## Calculated formation energy, volume per atom and density of states near the Fermi level for crystals that contain mercury

We calculated formation energy, volume per atom and density of states near the Fermi level for 13 crystals that contain mercury. All values come from PBE calculations carried out in GPAW.

| crystal | structure | formation energy (eV/atom) | volume per atom (Å³) | DOS within 0.2 eV of the Fermi level (states/eV per atom) |
|---|---|---|---|---|
| CdFe2Hg | Heusler | 0.54 | 16.6 | 1.82 |
| MgHg2N2 | I4/mcm | 1.22 | 17.4 | 0.74 |
| Hg2TeSe | P4/mmm | -0.05 | 26.7 | 0.54 |
| Hg2TeS | P4/mmm | 0.31 | 25.6 | 0.48 |
| GaHgTeSe | P4/mmm | -0.16 | 25.4 | 0.41 |
| Ag3Hg3Sn2 | Pmm2 | 0.08 | 23.2 | 0.40 |
| HgSnTeSe | P4/mmm | -0.22 | 28.4 | 0.38 |
| Hg2B | rutile | 0.80 | 19.3 | 0.34 |
| Ag2HgO2 | I4/mmm | -0.04 | 16.6 | 0.27 |
| HgPt | P4/mmm | 0.01 | 18.1 | 0.26 |
| Hg2BiCl | R3m | -0.17 | 38.1 | 0.20 |
| Ag2Hg2BrCl3 | Pmm2 | -0.39 | 27.3 | 0.13 |
| MnHgS2 | P3m1 | -0.33 | 24.6 | 0.04 |

- Crystals with a higher formation energy tend to have a higher density of states near the Fermi level as well, though not in every case.
- The comparison of Hg2B with Hg2TeSe runs against the tendency: the formation energy of Hg2B is higher (0.80 eV/atom against -0.05 eV/atom), whereas its density of states near the Fermi level is lower (0.34 states/eV per atom against 0.54 states/eV per atom).
- Likewise, HgPt has the higher formation energy when set against GaHgTeSe, at 0.01 eV/atom versus -0.16 eV/atom, while its density of states near the Fermi level, at 0.26 states/eV per atom, is lower than the 0.41 states/eV per atom of GaHgTeSe.
- In density of states near the Fermi level, the table spans from MnHgS2, at 0.04 states/eV per atom, up to CdFe2Hg, at 1.82 states/eV per atom.

Calculations of this kind do not show whether all of these crystals can be made, and some of them exist only on paper.